For 14 films with (100) faces that contain oxygen, the band gap and electron affinity were calculated with PBEsol using VASP 6.6.1, and the results are collected in the following table. Before these calculations, all structures were relaxed with PBE.

| crystal | crystal structure | film | band gap (eV) | electron affinity (eV) |
|---|---|---|---|---|
| KClO3(100) | Pnma | 13.8 Å | 5.33 | 1.20 |
| YClO(100) | P4/nmm | 9.8 Å | 4.23 | 1.76 |
| LiSiNO(100) | Pca2_1 | 13.1 Å | 3.56 | 2.45 |
| AlGaO3(100) | C2/m | 17.9 Å | 3.01 | 4.12 |
| Sr2HfTiO6(100) | I4/m | 11.3 Å | 2.94 | 3.21 |
| Mg2Ti3O8(100) | C2/m | 4.9 Å | 2.77 | 2.64 |
| ZrTiO4(100) | P2_1 | 9.9 Å | 2.56 | 4.75 |
| HfO2(100) | P4_2/nmc | 5.4 Å | 2.56 | 2.28 |
| SiGeO4(100) | Cmmm | 12.3 Å | 2.42 | 5.66 |
| ScInO3(100) | C2/m | 11.5 Å | 2.32 | 4.36 |
| HfSnO4(100) | P-42_1m | 9.7 Å | 2.30 | 5.59 |
| SnSiO4(100) | P-42_1m | 11.3 Å | 1.85 | 5.61 |
| SnO2(100) | rutile | 7.2 Å | 1.55 | 6.47 |
| CdSn2O3(100) | C2/m | 13.7 Å | 1.24 | 3.02 |

KClO3(100) has the largest band gap in the table, 5.33 eV, and CdSn2O3(100) the smallest band gap, 1.24 eV. On the whole, a larger electron affinity goes with a smaller band gap in this table. Against this trend, SiGeO4(100) has a larger electron affinity than CdSn2O3(100) (5.66 eV and 3.02 eV), but a band gap that is larger, 2.42 eV as opposed to 1.24 eV. A mean band gap of 1.73 eV is found for the 4 crystals that contain tin, compared with 3.17 eV for the others.